**On the electron affinity, minimum direct gap and ionisation energy of films with (11-20) faces**

The table below lists the electron affinity, minimum direct gap and ionisation energy of 9 films with (11-20) faces. All values were calculated with r2SCAN in the unnamed plane-wave code. The structures used here come from an earlier relaxation with PBE.

```
crystal,crystal structure,film,electron affinity (eV),minimum direct gap (eV),ionisation energy (eV)
Cs4PBr(11-20),R-3m,15.6 Å,1.6,0.22,1.778
KBrO3(11-20),R3m,9.1 Å,2.1,4.76,6.811
Si2GeSn(11-20),P3m1,"8.2 Å, H-capped",3.3,1.72,4.814
AlAgTe2(11-20),R-3m,4.1 Å,3.3,2.58,5.826
Y2Ni2BiSb(11-20),R3m,9.1 Å,3.4,0.18,3.575
GeSn(11-20),R-3m,"4.4 Å, H-capped",3.5,1.87,5.145
ZnCdTeSe(11-20),R3m,19.7 Å,4.2,1.45,5.686
MgZnCdO3(11-20),P3m1,7.8 Å,4.6,1.42,5.986
AlInO3(11-20),R3m,11.5 Å,4.6,2.04,6.671
```

Crystals with a higher ionisation energy tend to have a larger minimum direct gap as well. MgZnCdO3(11-20) and GeSn(11-20) form an exception. The ionisation energy of MgZnCdO3(11-20) (5.986 eV) is higher than that of GeSn(11-20) (5.145 eV). Even so, the minimum direct gap of MgZnCdO3(11-20) (1.42 eV) is smaller than that of GeSn(11-20) (1.87 eV). At 4.76 eV, the minimum direct gap of KBrO3(11-20) is the largest in the table. At the other end stands Y2Ni2BiSb(11-20), with 0.18 eV.